This table lists the maximum zone-centre phonon frequency without LO shift, lattice parameter a and density of 9 crystals of space group P3m1. All values were calculated with PBE in Quantum ESPRESSO.

| crystal | max. phonon at Γ, no LO shift (cm⁻¹) | a (Å) | density (g/cm³) |
|---|---|---|---|
| ZrSi5C6 | 902 | 3.16 | 3.683 |
| Al2GaAs3 | 361 | 4.06 | 4.085 |
| Cd2AsCl | 199 | 4.51 | 4.461 |
| YGaSb2 | 186 | 4.57 | 4.626 |
| MgCd2Se3 | 278 | 4.34 | 4.662 |
| ZnCdSeS | 281 | 4.12 | 4.835 |
| SiGeSn2 | 315 | 4.33 | 4.849 |
| Zn3HgS4 | 321 | 3.92 | 5.022 |
| CdHgS2 | 274 | 4.22 | 5.892 |

The highest maximum zone-centre phonon frequency without LO shift here is that of ZrSi5C6, 902 cm⁻¹, and the lowest is that of YGaSb2, 186 cm⁻¹. As a rule, the lattice parameter a is smaller where the maximum zone-centre phonon frequency without LO shift is higher. This is a tendency, not a strict law. Compare Al2GaAs3 with Zn3HgS4. Although Al2GaAs3 has the higher maximum zone-centre phonon frequency without LO shift (361 cm⁻¹, against 321 cm⁻¹), its lattice parameter a of 4.06 Å is larger than the 3.92 Å of Zn3HgS4.